For 8 crystals that contain phosphorus, the volume per atom and minimum direct gap given below were calculated with BLYP+D3 using SIESTA.

```
crystal    structure  volume per atom (Å³)  minimum direct gap (eV)
GaInP2          P3m1                 24.27                      0.3
Al2GaPN2          Cm                 13.98                      0.6
Al2GaSb2P         Cm                 27.35                      0.8
AlIn3P4           Cm                 25.59                      0.9
NaLaMg4P4       P2/m                 22.15                      1.0
Al2GaAs2P         Cm                 23.15                      1.5
MgGeP2        Pna2_1                 22.61                      1.6
Al2GaAsP2      I-4m2                 22.19                      1.7
```

Of all entries, the largest volume per atom belongs to Al2GaSb2P (27.35 Å³) and the smallest volume per atom to Al2GaPN2 (13.98 Å³). The table shows no clear relation between the minimum direct gap and the volume per atom.